The following 9 elemental crystals were calculated with PBEsol in the unnamed plane-wave code, and the table reports their c-axis Drude plasma energy, mean nearest-neighbour distance, density and basal-plane product of resistivity and mean free path.

```
crystal  structure  c-axis Drude plasma energy (eV)  mean nearest-neighbour distance (Å)  density (g/cm³)  basal-plane product of resistivity and mean free path (×10⁻¹⁶ Ω m²)
Ir             hcp                             10.7                               2.7046             22.6                                                                  4.9
Pt          I4/mmm                             10.6                               2.7012             21.3                                                                  4.1
Rh             hcp                              9.5                               2.6632             12.6                                                                  4.5
Ag             hcp                              9.1                               2.8501             10.7                                                                  8.0
Cd        P6_3/mmc                              9.0                               2.9971              8.9                                                                  9.7
Cu             hcp                              8.9                               2.5206              9.3                                                                  6.5
Rh        P6_3/mmc                              8.4                               2.6733             12.6                                                                  4.3
Sc             hcp                              5.1                               3.1680              3.2                                                                 13.6
Rb          I4/mmm                              3.8                               4.8313              1.6                                                                 24.8
```

There is a general tendency for the c-axis Drude plasma energy to increase along with the density, with some departures from it. Rh (P6_3/mmc) and Cd run counter to this tendency. Rh (P6_3/mmc) has the higher density of the two, 12.6 g/cm³ against 8.9 g/cm³, but a lower c-axis Drude plasma energy, 8.4 eV against 9.0 eV. The c-axis Drude plasma energy is highest for Ir and lowest for Rb, with values of 10.7 eV and 3.8 eV respectively.